# Calculated ionisation energy, electron affinity and band gap of films that contain antimony

Using VASP, the ionisation energy, electron affinity and band gap were calculated at the HSE06 level for 12 films that contain antimony, and the values are summarised in the following table. Prior to these calculations, all structures were relaxed with LDA.

```
crystal,crystal structure,film,ionisation energy (eV),electron affinity (eV),band gap (eV)
GaInSb2(100),Pmn2_1,4.4 Å,5.4,3.514,1.90
In3SbAsP(100),Imm2,8.6 Å,5.0,3.643,1.40
Al5InSb6(10-10),P31m,19.6 Å,5.2,3.715,1.44
Ga4SbAsP2(11-20),–,"8 Å, As at the surface",5.4,3.811,1.59
B2SbAs(11-20),R3m,3.5 Å,5.7,3.826,1.83
In3Sb2As(110),–,"14 Å, As at the surface",4.9,3.864,1.08
Al2SbAs(11-20),R3m,18.7 Å,5.3,4.143,1.13
BiSb(11-20),R3m,8.8 Å,4.5,4.178,0.32
InSb(110),zinc blende,6.9 Å,4.9,4.303,0.62
IrSbS(100),Pmn2_1,3.8 Å,5.1,4.451,0.65
GaSb(110),zinc blende,6.4 Å,4.9,4.595,0.29
AlSb(110),zinc blende,6.5 Å,5.3,4.950,0.31
```

Of the crystals considered, GaInSb2(100) has the largest band gap, at 1.90 eV, whereas GaSb(110), at 0.29 eV, has the smallest. In general, the band gap tends to be smaller where the electron affinity is larger. B2SbAs(11-20) and In3SbAsP(100) depart from this pattern: with 3.826 eV against 3.643 eV, B2SbAs(11-20) has the larger electron affinity, yet its band gap of 1.83 eV is larger than the 1.40 eV found for In3SbAsP(100). With electron affinities of 4.143 eV and 4.178 eV, Al2SbAs(11-20) and BiSb(11-20) are nearly matched, but the band gap of Al2SbAs(11-20) is 1.13 eV and that of BiSb(11-20) is 0.32 eV. Crystals that contain arsenic, of which there are 5, show a mean band gap of 1.41 eV, against 0.79 eV for the rest of the table.